**Results for crystals that contain scandium: band gaps**

This section turns to 15 crystals that contain scandium, whose band gaps were computed with LDA as implemented in GPAW and are listed in the table that follows. Before these calculations were carried out, the crystal structures had been relaxed with a different method, r2SCAN. The column of mean atomic masses stands apart from the rest, as these values follow from the formula rather than from the calculations. With LDA, band gaps generally come out smaller than in measurements.

```json
[
  {"crystal": "Sc2MnAlC (P4/mmm)", "mean atomic mass (u)": 36.8, "band gap (eV)": 0.000},
  {"crystal": "ScGa2 (P6/mmm)", "mean atomic mass (u)": 61.5, "band gap (eV)": 0.000},
  {"crystal": "ScAl2InAs4 (I4/mmm)", "mean atomic mass (u)": 64.2, "band gap (eV)": 0.000},
  {"crystal": "ScAuSn (P6_3/mmc)", "mean atomic mass (u)": 120.2, "band gap (eV)": 0.000},
  {"crystal": "ScTaSnAs (Pmmn)", "mean atomic mass (u)": 104.9, "band gap (eV)": 0.000},
  {"crystal": "Sc3ZrN4 (Pm-3m)", "mean atomic mass (u)": 35.3, "band gap (eV)": 0.000},
  {"crystal": "ScAg2SbS4 (P2/m)", "mean atomic mass (u)": 63.8, "band gap (eV)": 0.150},
  {"crystal": "Sc4InN5 (I4/m)", "mean atomic mass (u)": 36.5, "band gap (eV)": 0.878},
  {"crystal": "YScIn2N4 (Cm)", "mean atomic mass (u)": 52.4, "band gap (eV)": 1.113},
  {"crystal": "Ba2YScSe5 (Cmc2_1)", "mean atomic mass (u)": 89.3, "band gap (eV)": 1.382},
  {"crystal": "ScInO3 (R3m)", "mean atomic mass (u)": 41.6, "band gap (eV)": 2.174},
  {"crystal": "ScAl2InO6 (Cm)", "mean atomic mass (u)": 31.0, "band gap (eV)": 2.641},
  {"crystal": "LuScO3 (R3m)", "mean atomic mass (u)": 53.6, "band gap (eV)": 2.815},
  {"crystal": "Cs3ScBr6 (Fm-3m)", "mean atomic mass (u)": 92.3, "band gap (eV)": 3.212},
  {"crystal": "LuScAlInO6 (R3)", "mean atomic mass (u)": 45.8, "band gap (eV)": 3.488}
]
```

No clear relation between the mean atomic mass and the band gap emerges from these results. The mean band gap is 2.780 eV among the 4 crystals that contain oxygen and 0.612 eV among those that do not.